### Distance to the site's neighbours and change in volume per atom for a set of point defects in crystals that contain nitrogen

The table below lists the distance to the site's neighbours and change in volume per atom of 9 point defects in crystals that contain nitrogen, as calculated with SevenNet-0 in SevenNet 0.13.0.

```
crystal      crystal structure                      defect  mean distance to neighbours (Å)  change in volume (%)
Al5GaN6                   P3m1                      20% Si                           1.8747                  0.16
Al2InN3                 Cmc2_1   C-doped, cell of 36 atoms                           1.9597                  0.95
Y2Al2GaInN6                 P1                    16.7% Ti                           1.9659                 -2.26
AlGaInN3                  P3m1  Cd-doped, cell of 24 atoms                           2.2223                  4.31
Ge3N4                    I-43d   S-doped, cell of 28 atoms                           2.2588                  4.08
AlGa2N3                     Cm                     5.56% S                           2.2723                  3.53
Zr6CN5                    Cmmm                       10% O                           2.3878                  0.28
Hf4Ti3N7                  R-3m                     14.3% P                           2.5753                  6.80
InN                  rock salt                      25% Si                           2.6995                 42.50
```

- If the crystals are compared pairwise, the one with the larger distance to the site's neighbours mostly also has the larger change in volume per atom.
- An exception to this is found in Zr6CN5 with 10% O and Cd-doped AlGaInN3. The distance to the site's neighbours of Zr6CN5 with 10% O is larger (2.3878 Å against 2.2223 Å), yet its change in volume per atom is smaller, at 0.28 % compared with 4.31 %.
- The change in volume per atom ranges from -2.26 % for Y2Al2GaInN6 with 16.7% Ti to 42.50 % for InN with 25% Si.
- Averaged over the 5 crystals that contain aluminium, the change in volume per atom comes to 1.34 %, against 13.41 % for the crystals that do not.